**On the mean nearest-neighbour distance and electron affinity of single layers that contain sulfur**

For 9 single layers that contain sulfur, mean nearest-neighbour distance and electron affinity were calculated with r2SCAN in the unnamed plane-wave code and are tabulated below.

```json
[
  {"crystal": "SiS2", "mean nearest-neighbour distance (Å)": 2.1305, "electron affinity (eV)": 3.031},
  {"crystal": "MgTiP2S6", "mean nearest-neighbour distance (Å)": 2.1540, "electron affinity (eV)": 4.158},
  {"crystal": "Ti2SeS3", "mean nearest-neighbour distance (Å)": 2.4380, "electron affinity (eV)": 5.676},
  {"crystal": "NbReS4", "mean nearest-neighbour distance (Å)": 2.4022, "electron affinity (eV)": 4.633},
  {"crystal": "Al7GaTe2Se2S4", "mean nearest-neighbour distance (Å)": 2.3777, "electron affinity (eV)": 3.796},
  {"crystal": "MnPS3", "mean nearest-neighbour distance (Å)": 2.1502, "electron affinity (eV)": 4.827},
  {"crystal": "MgSnP2S6", "mean nearest-neighbour distance (Å)": 2.1856, "electron affinity (eV)": 3.759},
  {"crystal": "Zr2PtSe3S3", "mean nearest-neighbour distance (Å)": 2.5287, "electron affinity (eV)": 4.912},
  {"crystal": "TiSnS4", "mean nearest-neighbour distance (Å)": 2.4759, "electron affinity (eV)": 6.350}
]
```

Broadly, a crystal with a larger electron affinity also has a larger mean nearest-neighbour distance. One case against the tendency is MnPS3 versus Al7GaTe2Se2S4: electron affinity 4.827 eV against 3.796 eV, but mean nearest-neighbour distance 2.1502 Å against 2.3777 Å, so the mean nearest-neighbour distance of MnPS3 is smaller. Values of mean nearest-neighbour distance run from 2.1305 Å (SiS2) up to 2.5287 Å (Zr2PtSe3S3).